Values of linear thermal expansion coefficient at 300 K, lattice parameter b and Debye temperature for crystals of space group P2/c that contain oxygen

The linear thermal expansion coefficient at 300 K, lattice parameter b and Debye temperature shown here for 7 crystals of space group P2/c that contain oxygen come from PET-OMAD-S calculations run in UPET 0.3.1.

| crystal | linear thermal expansion at 300 K (×10⁻⁶/K) | b (Å) | elastic Debye temperature (K) |
|---|---|---|---|
| NbAlO4 | 5.44 | 5.4467 | 620.41 |
| NbGaO4 | 6.55 | 5.5746 | 536.39 |
| ScNbO4 | 4.16 | 5.6542 | 523.54 |
| ScTaO4 | 4.04 | 5.6654 | 471.97 |
| NbInO4 | 3.87 | 5.7995 | 457.73 |
| YTaO4 | 8.14 | 5.4324 | 441.41 |
| TaInO4 | 3.65 | 5.8041 | 419.28 |

At 5.8041 Å, the lattice parameter b of TaInO4 is the largest lattice parameter b here. The smallest lattice parameter b is that of YTaO4, at 5.4324 Å. On the whole, a larger lattice parameter b goes along with a smaller linear thermal expansion coefficient at 300 K in this table.

NbGaO4 doesn't follow this tendency: its lattice parameter b is larger than that of NbAlO4 (5.5746 Å against 5.4467 Å), yet its linear thermal expansion coefficient at 300 K is larger (6.55 ×10⁻⁶/K against 5.44 ×10⁻⁶/K). NbAlO4 and YTaO4 have nearly the same lattice parameter b (5.4467 Å and 5.4324 Å), but clearly different values of linear thermal expansion coefficient at 300 K: 5.44 ×10⁻⁶/K and 8.14 ×10⁻⁶/K.